Calculated density of states near the Fermi level and mean nearest-neighbour distance for films with (110) faces

For 10 films with (110) faces, the density of states near the Fermi level and mean nearest-neighbour distance were computed at the PBEsol level in CP2K 2026.2 and are listed here.

```json
[
  {"crystal": "SrCd(110)", "crystal structure": "–", "film": "11 Å, Sr at the surface", "DOS within 0.2 eV of the Fermi level (states/eV per atom)": 0.88, "mean nearest-neighbour distance (Å)": 3.37},
  {"crystal": "LaSe(110)", "crystal structure": "rock salt", "film": "6.4 Å", "DOS within 0.2 eV of the Fermi level (states/eV per atom)": 0.53, "mean nearest-neighbour distance (Å)": 2.96},
  {"crystal": "Lu3Sc2Se5(110)", "crystal structure": "–", "film": "10 Å, Sc at the surface", "DOS within 0.2 eV of the Fermi level (states/eV per atom)": 0.70, "mean nearest-neighbour distance (Å)": 2.68},
  {"crystal": "AlPt(110)", "crystal structure": "CsCl type", "film": "6.5 Å", "DOS within 0.2 eV of the Fermi level (states/eV per atom)": 0.42, "mean nearest-neighbour distance (Å)": 2.60},
  {"crystal": "TaVRu2(110)", "crystal structure": "P4/mmm", "film": "10.3 Å", "DOS within 0.2 eV of the Fermi level (states/eV per atom)": 1.06, "mean nearest-neighbour distance (Å)": 2.56},
  {"crystal": "TiTaV3(110)", "crystal structure": "–", "film": "8 Å, Ti at the surface", "DOS within 0.2 eV of the Fermi level (states/eV per atom)": 1.38, "mean nearest-neighbour distance (Å)": 2.49},
  {"crystal": "V(110)", "crystal structure": "–", "film": "11 Å, V at the surface", "DOS within 0.2 eV of the Fermi level (states/eV per atom)": 1.55, "mean nearest-neighbour distance (Å)": 2.47},
  {"crystal": "Al2NiCu(110)", "crystal structure": "P4/mmm", "film": "8.2 Å", "DOS within 0.2 eV of the Fermi level (states/eV per atom)": 0.37, "mean nearest-neighbour distance (Å)": 2.47},
  {"crystal": "V3Mn2(110)", "crystal structure": "–", "film": "11 Å, Mn at the surface", "DOS within 0.2 eV of the Fermi level (states/eV per atom)": 0.94, "mean nearest-neighbour distance (Å)": 2.34},
  {"crystal": "B7As5P2(110)", "crystal structure": "–", "film": "12 Å, P at the surface", "DOS within 0.2 eV of the Fermi level (states/eV per atom)": 0.06, "mean nearest-neighbour distance (Å)": 2.02}
]
```

Sorting the crystals by density of states near the Fermi level did not bring the mean nearest-neighbour distance into any clear order. Taking only the 4 crystals that contain vanadium gave a mean density of states near the Fermi level of 1.23 states/eV per atom. The other crystals averaged 0.49 states/eV per atom.